For 7 crystals that contain cobalt, the density and shear modulus shown below come from calculations with PET-OMat-S, run in UPET 0.3.1.

```
crystal               density (g/cm³)  shear modulus (GPa)
Fe2Co3Ni3Pd (P31m)               9.40                   98
CoCu (Cm)                        8.96                   67
Co4B3 (C2/c)                     7.69                   96
TiCoNi2Si2 (Pmc2_1)              6.33                   50
Li3InCo2O6 (C2/m)                5.24                   54
Al2Co (P-3m1)                    4.58                   51
Al2Co (antifluorite)             4.14                   44
```

Fe2Co3Ni3Pd tops the list for density with 9.40 g/cm³, while Al2Co (antifluorite) comes last with 4.14 g/cm³. Where the density is higher, the shear modulus is mostly higher too. Not every pair fits. With a density of 8.96 g/cm³, CoCu is ahead of Co4B3 at 7.69 g/cm³, but its shear modulus of 67 GPa is lower than the 96 GPa of Co4B3.